Mean nearest-neighbour distance, band gap and formation energy of crystals of space group R3, calculated

The table gives mean nearest-neighbour distance, band gap and formation energy of 16 crystals of space group R3. These are calculated values, obtained with r2SCAN in the unnamed plane-wave code.

```
crystal,mean nearest-neighbour distance (Å),band gap (eV),formation energy (eV/atom)
Al3InO6,1.89,4.5,-2.883
YScGa2O6,2.01,4.2,-2.880
KLiTa2O6,2.01,3.5,-2.876
Mg2HfGeO6,1.95,4.8,-2.846
Mg2TiGeO6,1.90,3.8,-2.768
Mg2TiSnO6,1.97,3.7,-2.750
GdGa3O6,1.97,3.5,-2.420
ScGaIn2O6,2.02,3.1,-2.366
HfCd2SnO6,2.08,2.6,-2.201
ZrHf3W2N6,2.23,0.0,-1.064
Pt4BiSb7,2.70,0.0,-0.487
Pt4Bi3Sb5,2.72,0.0,-0.418
In7As6P,2.62,0.2,-0.389
Ru8SiGe7,2.44,0.2,-0.310
Si11Ge,2.35,0.6,0.016
Si11C,2.16,0.5,0.096
```

Crystals with a larger mean nearest-neighbour distance mostly have a smaller band gap. Compare In7As6P and ZrHf3W2N6. Mean nearest-neighbour distance: 2.62 Å and 2.23 Å. Band gap: 0.2 eV and 0.0 eV. So In7As6P has the larger mean nearest-neighbour distance but the larger band gap. The mean nearest-neighbour distance of Pt4Bi3Sb5 is the largest in the set (2.72 Å). The mean nearest-neighbour distance of Al3InO6 is the smallest (1.89 Å). The calculations say nothing about whether all these crystals can be made. Some exist only on paper.